### Crystals that contain selenium: net spin moments per atom

The table lists the net spin moments per atom of 19 crystals that contain selenium, calculated with PBEsol in GPAW. Unlike the other columns, the mean atomic mass needs no calculation and follows from the formula.

| crystal | structure | net moment per atom (μB) | mean atomic mass (u) |
|---|---|---|---|
| MnBi2Se4 | C2/m | 0.71 | 113 |
| HfVSe4 | P2_1/c | 0.17 | 91 |
| Zr2HfVSe8 | Amm2 | 0.08 | 87 |
| Fe4Te3Se | P-6m2 | 0.78 | 86 |
| Fe4Sb2TeSe | P-6m2 | 0.63 | 84 |
| FeSbSe3 | R3c | 0.00 | 83 |
| Cr4InAuSe8 | F-43m | 0.85 | 82 |
| Nb3CrSe6 | P6_322 | 0.30 | 80 |
| VInSe4 | P2_1/c | 0.24 | 80 |
| Fe2TeSe | P-6m2 | 0.84 | 80 |
| TiNb2VSe8 | C2/m | 0.18 | 76 |
| V2MoSe6 | P4_2/mnm | 0.07 | 75 |
| TiCr3Se6 | R3 | 0.20 | 68 |
| LiAlFe4Se8 | F-43m | 0.29 | 64 |
| LiMn4AlSe8 | F-43m | 1.01 | 63 |
| Mn4Se3S | P-43m | 2.40 | 61 |
| Mn2SeS | R-3m | 0.00 | 55 |
| Mn6Zn2SeC | P4/mmm | 1.17 | 55 |
| CrSeO4 | C2/c | 0.67 | 32 |

Crystals that contain manganese (5 of them) average 1.06 μB in net spin moment per atom, compared with 0.38 μB for the remaining entries. No clear trend connects the mean atomic mass with the net spin moment per atom here.